Table of effective hole mass, volume per atom and density for crystals of space group Amm2

For 13 crystals of space group Amm2, the table gives the effective hole mass, volume per atom and density as calculated in GPAW 26.7.0 at the PBE level.

```
crystal	hole mass (mₑ)	volume per atom (Å³)	density (g/cm³)
TiGeO3	0.767	12.639	4.43
KLaTi2O6	1.281	12.305	4.99
Cs2LiSbBr6	0.228	37.955	3.82
HfGeO3	0.866	14.293	6.95
ZrGeO3	0.851	14.418	4.88
Al4SbP3	0.265	22.990	2.91
Cs2Pb2Cl5F	0.298	34.232	4.25
Sr2Zr2Se5O	0.365	27.342	4.67
Si14GeSn	0.200	21.489	2.82
Na4Ag2SbAs	0.412	25.182	4.16
MgV2SiO8	2.526	11.450	3.41
BaB2C6	0.279	13.543	3.15
Ba2CaTi3O9	1.312	12.925	5.16
```

MgV2SiO8 has the largest effective hole mass in the table, 2.526 mₑ, and Si14GeSn has the smallest effective hole mass, 0.200 mₑ. There is a tendency for the volume per atom to be smaller when the effective hole mass is larger. The tendency does not hold for Cs2Pb2Cl5F and Si14GeSn. Although Cs2Pb2Cl5F has a larger effective hole mass (0.298 mₑ against 0.200 mₑ), its volume per atom of 34.232 Å³ is larger than the 21.489 Å³ of Si14GeSn. Na4Ag2SbAs and BaB2C6 also go against the tendency. With 0.412 mₑ, Na4Ag2SbAs has a larger effective hole mass than BaB2C6 with 0.279 mₑ. Its volume per atom is nevertheless larger: 25.182 Å³ against 13.543 Å³.